We compute the effective hole mass and minimum direct gap of 11 crystals that contain tungsten with r2SCAN+rVV10, using VASP, and collect the results in the table below. Before computing these values, we optimize the structures with PBE+D3(BJ). We derive the mean atomic mass from each formula, independently of the calculations.

```json
[
  {"crystal": "WMoTe2Se2", "structure": "P3m1", "mean atomic mass (u)": 115, "hole mass (mₑ)": 0.96, "minimum direct gap (eV)": 1.295},
  {"crystal": "W3MoSe8", "structure": "Imm2", "mean atomic mass (u)": 107, "hole mass (mₑ)": 0.81, "minimum direct gap (eV)": 1.327},
  {"crystal": "W4Te3S5", "structure": "Pm", "mean atomic mass (u)": 107, "hole mass (mₑ)": 0.74, "minimum direct gap (eV)": 1.280},
  {"crystal": "W4Se5S3", "structure": "Pm", "mean atomic mass (u)": 102, "hole mass (mₑ)": 0.70, "minimum direct gap (eV)": 1.304},
  {"crystal": "WMoSe4", "structure": "Pmma", "mean atomic mass (u)": 99, "hole mass (mₑ)": 0.84, "minimum direct gap (eV)": 1.189},
  {"crystal": "W2TeS3", "structure": "Pmn2_1", "mean atomic mass (u)": 99, "hole mass (mₑ)": 0.79, "minimum direct gap (eV)": 1.282},
  {"crystal": "WSeS", "structure": "Imm2", "mean atomic mass (u)": 98, "hole mass (mₑ)": 0.70, "minimum direct gap (eV)": 1.514},
  {"crystal": "WSeS", "structure": "P6_3mc", "mean atomic mass (u)": 98, "hole mass (mₑ)": 0.67, "minimum direct gap (eV)": 1.843},
  {"crystal": "WMo3Se8", "structure": "Pmm2", "mean atomic mass (u)": 92, "hole mass (mₑ)": 0.85, "minimum direct gap (eV)": 1.174},
  {"crystal": "W3MoSe4S4", "structure": "Pm", "mean atomic mass (u)": 91, "hole mass (mₑ)": 0.73, "minimum direct gap (eV)": 1.329},
  {"crystal": "W4SeS7", "structure": "Cm", "mean atomic mass (u)": 87, "hole mass (mₑ)": 0.62, "minimum direct gap (eV)": 1.583}
]
```

The minimum direct gap and the effective hole mass run in opposite directions: where the minimum direct gap is larger, the effective hole mass is usually smaller. Compared with W4Te3S5, WMoTe2Se2 has a larger minimum direct gap (1.295 eV against 1.280 eV), yet a larger effective hole mass (0.96 mₑ against 0.74 mₑ), contrary to the trend. The effective hole mass separates WMoTe2Se2 (0.96 mₑ) from W4Te3S5 (0.74 mₑ), even though their minimum direct gap nearly matches (1.295 eV and 1.280 eV). Averaged over the 5 crystals that contain molybdenum, the minimum direct gap is 1.263 eV. The other crystals give a mean of 1.468 eV.